Calculated values of band gap and elastic constant C12 for 14 crystals of three elements are given below. All runs used SG4 in VASP 6.6.1.

| crystal | band gap (eV) | C12 (GPa) |
|---|---|---|
| Ga2TeSe2 (I4_1md) | 1.585 | 12.16 |
| Ga2TeS2 (I4_1md) | 2.008 | 12.37 |
| AlAgTe2 (P-4m2) | 0.610 | 30.30 |
| Hg3PbTe4 (P-43m) | 0.000 | 32.92 |
| Ga3InSb4 (P-43m) | 0.000 | 37.26 |
| Ga2In5As7 (R3m) | 0.000 | 40.46 |
| ScCuSe2 (I-42d) | 1.052 | 58.04 |
| Ca2MgO3 (P-3m1) | 3.912 | 78.34 |
| MgGeN2 (I-42d) | 2.581 | 102.68 |
| BaGeO3 (cubic perovskite) | 0.000 | 106.34 |
| SrGeO3 (cubic perovskite) | 0.206 | 111.09 |
| CaGeO3 (cubic perovskite) | 0.874 | 116.61 |
| MgAl2O4 (spinel) | 5.202 | 154.78 |
| HfCdN2 (I4_1/amd) | 0.642 | 169.51 |

The highest elastic constant C12 in the table was found for HfCdN2, at 169.51 GPa. The lowest elastic constant C12 was that of Ga2TeSe2, at 12.16 GPa. Across these crystals, the band gap showed no clear dependence on the elastic constant C12.

Mean elastic constant C12: 21.94 GPa for the 4 crystals that contain tellurium, 97.51 GPa for the others. Down the group, step by step, the elastic constant C12 went down without exception: CaGeO3 116.61 GPa, SrGeO3 111.09 GPa, BaGeO3 106.34 GPa.